Calculated density of states near the Fermi level and c-axis Drude plasma energy for crystals of space group I4/mmm

PBEsol calculations in VASP gave the density of states near the Fermi level and c-axis Drude plasma energy listed here for 12 crystals of space group I4/mmm.

| crystal | DOS within 0.2 eV of the Fermi level (states/eV per atom) | c-axis Drude plasma energy (eV) |
|---|---|---|
| Ag3Pd | 0.291 | 7.6 |
| YPd2Si2 | 0.499 | 6.8 |
| TaAl2Ru | 0.901 | 6.1 |
| Al4Co | 0.434 | 5.8 |
| InNi3 | 1.356 | 5.1 |
| ZrPb3 | 0.617 | 4.7 |
| HfAl2 | 0.436 | 4.3 |
| BaIr2Bi2 | 0.584 | 4.1 |
| CaCu2P2 | 0.320 | 3.6 |
| Zr3Sn | 1.040 | 3.5 |
| Zr2VN3 | 0.548 | 3.3 |
| ZrAu2 | 0.546 | 2.1 |

The highest density of states near the Fermi level was found for InNi3, at 1.356 states/eV per atom. The lowest density of states near the Fermi level was that of Ag3Pd, at 0.291 states/eV per atom. The c-axis Drude plasma energy and the density of states near the Fermi level did not follow each other in any clear way here.